Calculated work function and density of states near the Fermi level of films that contain hafnium

VASP 6.6.1 calculations at the r2SCAN level were carried out for 14 films that contain hafnium, and the resulting work function and density of states near the Fermi level are tabulated below. Prior to these calculations, all structures were relaxed using PBEsol.

```
crystal           crystal structure                     film  work function (eV)  DOS within 0.2 eV of the Fermi level (states/eV per atom)
HfTiSi2(100)                 Pmn2_1                    7.4 Å               3.756                                                      0.522
HfSi(100)                         –  10 Å, Hf at the surface               2.683                                                      0.456
Hf3Ta2NbSi4(100)                  –  14 Å, Nb at the surface               4.283                                                      0.673
Zr2Hf3Si10(001)                   –   9 Å, Zr at the surface               4.319                                                      0.333
Hf2Au(001)                   I4/mmm                   11.5 Å               4.146                                                      1.370
ZrHf3CN(010)                   Amm2                   11.3 Å               3.476                                                      0.646
HfTiC2(110)                  P4/mmm                    8.9 Å               4.059                                                      0.143
HfTaN2(11-20)                 P-6m2                    9.0 Å               4.249                                                      0.421
MgHf2In4(100)                     –  10 Å, Mg at the surface               3.672                                                      0.707
HfTi2(100)                     C2/m                    9.7 Å               4.392                                                      1.319
HfTi2CN2(110)                I4/mmm                    8.8 Å               2.904                                                      0.288
HfAl3(111)               Cu3Au type                   16.4 Å               4.412                                                      0.354
HfTiN2(10-10)                 P-3m1                   10.5 Å               4.083                                                      0.396
HfTiSi4(010)                   Amm2                    7.2 Å               4.568                                                      0.609
```

Among the crystals listed, HfTiSi4(010) has the largest work function, at 4.568 eV, and HfSi(100) the smallest, at 2.683 eV. The density of states near the Fermi level and the work function do not appear to be related in any clear way here. Averaged over the 3 crystals that contain carbon, the work function is 3.480 eV. For the other crystals the average is 4.051 eV.